Calculated minimum direct gap and effective electron mass of crystals of space group P4/mmm

For 10 crystals of space group P4/mmm, the minimum direct gap and effective electron mass were calculated with PBE using CP2K 2026.2. The results are collected in the following table.

| crystal | minimum direct gap (eV) | electron mass (mₑ) |
|---|---|---|
| LaLuSc2O6 | 2.69 | 0.51 |
| HfTi2Ge3O9 | 1.63 | 0.27 |
| CsLaHf2O6 | 3.45 | 0.49 |
| Ca2TiPbO6 | 1.14 | 0.18 |
| SrSn2PbO6 | 1.31 | 0.18 |
| LaLuGa2O6 | 3.19 | 0.48 |
| Ba2Zr3PbO9 | 3.40 | 0.55 |
| BaCaTi2O6 | 2.03 | 0.57 |
| CdPbF4 | 3.47 | 0.49 |
| Na2TaNbO6 | 1.96 | 0.41 |

There is a general tendency for the minimum direct gap to be larger in crystals whose effective electron mass is larger. BaCaTi2O6 and CsLaHf2O6 run against this tendency. BaCaTi2O6 has the larger effective electron mass of the two (0.57 mₑ against 0.49 mₑ), yet its minimum direct gap is smaller (2.03 eV against 3.45 eV). Another exception concerns Ba2Zr3PbO9 and CdPbF4. Of the two, Ba2Zr3PbO9 has the larger effective electron mass, 0.55 mₑ as opposed to 0.49 mₑ. Its minimum direct gap, however, is smaller than that of CdPbF4, at 3.40 eV against 3.47 eV.